The table gives the change in volume per atom and distance to the site's neighbours calculated for 8 point defects in crystals that contain carbon. The calculations were performed with the chgnet package at the CHGNet 0.3.0+D3(BJ) level.

| crystal | crystal structure | defect | change in volume (%) | mean distance to neighbours (Å) |
|---|---|---|---|---|
| CuCSN | R3m | B-doped, cell of 52 atoms | -1.16 | 1.2653 |
| SiSnC2 | P-4m2 | N-doped, cell of 32 atoms | -0.33 | 2.0484 |
| CaBe2CS | P3m1 | As-doped, +1.2% biaxial strain in the (0001) plane, cell of 30 atoms | 0.63 | 2.2502 |
| Si6SnC7 | R3m | 14.3% B | 1.25 | 2.1725 |
| TiSiC2 | P3m1 | Sb-doped, cell of 48 atoms | 1.80 | 2.0941 |
| SiC | P6_3mc | 12.5% O | 2.09 | 2.0556 |
| Si4SnC5 | R3m | Sb-doped, cell of 30 atoms | 3.46 | 2.1050 |
| CO2 | P4_12_12 | 25% B | 5.04 | 1.4648 |

The largest change in volume per atom in the table is found for CO2 with 25% B (5.04 %), and the smallest for B-doped CuCSN (-1.16 %). Within this set, the change in volume per atom and the distance to the site's neighbours appear to be unrelated.